Band gaps calculated for crystals that contain oxygen

Using CP2K, the band gaps were calculated at the optB88-vdW level for 15 crystals that contain oxygen, and the values are summarised in the following table. The structures were not relaxed in this step but had already been optimised with PBEsol. It should be borne in mind that the mean atomic mass is determined by the formula and not by the calculations.

| crystal | structure | mean atomic mass (u) | band gap (eV) |
|---|---|---|---|
| TiO2 | Pbcn | 26.6 | 2.6 |
| SiGeN2O | P2_1 | 28.9 | 3.7 |
| ScGaO3 | P6_3/mmc | 32.5 | 2.9 |
| LiNbO2 | P6_3/mmc | 33.0 | 1.7 |
| SrTiO3 | I4/mcm | 36.7 | 2.0 |
| HfV2O7 | Pa-3 | 39.2 | 2.6 |
| ScInO3 | C2/m | 41.6 | 3.0 |
| BaSrTi2O6 | I4mm | 41.7 | 1.8 |
| LaYGa2O6 | P4/mmm | 46.3 | 3.0 |
| LaMg2TaO6 | R-3 | 46.4 | 4.3 |
| ReMoO6 | P42_12 | 47.3 | 0.0 |
| HfTiO4 | P2_1 | 48.4 | 2.6 |
| La2CuO4 | I4/mmm | 57.9 | 0.0 |
| SrHfO3 | cubic perovskite | 62.8 | 3.9 |
| LaTa2AgO7 | I-4m2 | 65.5 | 1.3 |

The data show no consistent trend linking the band gap to the mean atomic mass. Although their mean atomic masses are nearly equal, at 46.4 u for LaMg2TaO6 and 47.3 u for ReMoO6, the two crystals differ markedly in band gap: 4.3 eV against 0.0 eV.